# Calculated maximum zone-centre phonon frequency without LO shift, formation energy and minimum optical phonon frequency of crystals that contain tellurium

The table lists the maximum zone-centre phonon frequency without LO shift, formation energy and minimum optical phonon frequency of 6 crystals that contain tellurium, as calculated with rev-vdW-DF2 in VASP.

| crystal | structure | max. phonon at Γ, no LO shift (cm⁻¹) | formation energy (eV/atom) | min. optical phonon at Γ (cm⁻¹) |
|---|---|---|---|---|
| Ga2TeSe | P6_3mc | 282.91 | -0.418 | 20.9 |
| W2Te2SeS | P3m1 | 381.75 | -0.350 | 23.2 |
| WMoTe4 | Pmma | 276.46 | -0.156 | 23.8 |
| LaTeCl | P6_3mc | 186.27 | -1.966 | 44.2 |
| W3TeSe2S3 | Cm | 399.75 | -0.650 | 101.2 |
| MoTe2 | R3m | 280.04 | -0.252 | 116.5 |

Across the table, the formation energy shows no clear dependence on the maximum zone-centre phonon frequency without LO shift. The formation energy is highest for WMoTe4 and lowest for LaTeCl, with values of -0.156 eV/atom and -1.966 eV/atom respectively.